The following 10 films that contain magnesium were calculated with LDA in GPAW. The table gives their band gap and ionisation energy. Before the present calculations, each structure was relaxed with PBE.

| crystal | crystal structure | film | band gap (eV) | ionisation energy (eV) |
|---|---|---|---|---|
| MgZnO2(10-10) | R-3m | 5.3 Å | 0.9 | 5.260 |
| Mg2PBr(11-20) | R3m | 16.9 Å | 0.7 | 5.208 |
| MgCdTe2(11-20) | R3m | 9.3 Å | 1.7 | 5.800 |
| Mg4Te3Se(11-20) | P3m1 | 11.3 Å | 2.3 | 6.091 |
| Mg5CdO6(100) | C2/m | 9.2 Å | 0.9 | 4.793 |
| MgZnSe2(10-10) | P6_3mc | 7.2 Å | 1.5 | 6.223 |
| MgTi2O5(001) | Cmcm | 10.1 Å | 2.0 | 6.490 |
| MgGeO3(001) | C2/c | 10.3 Å | 2.1 | 6.971 |
| MgTe(10-10) | wurtzite | 12.0 Å | 2.2 | 6.099 |
| MgTa2O6(001) | P4_2/mnm | 18.5 Å | 2.7 | 7.825 |

At 2.7 eV, the band gap of MgTa2O6(001) is the largest in the set. The band gap of Mg2PBr(11-20), 0.7 eV, is the smallest. Ranked by band gap, the crystals largely follow the same ranking in ionisation energy, but the match is not exact. The tendency does not hold for Mg4Te3Se(11-20) and MgTi2O5(001). Although Mg4Te3Se(11-20) has a larger band gap (2.3 eV against 2.0 eV), its ionisation energy is lower (6.091 eV against 6.490 eV).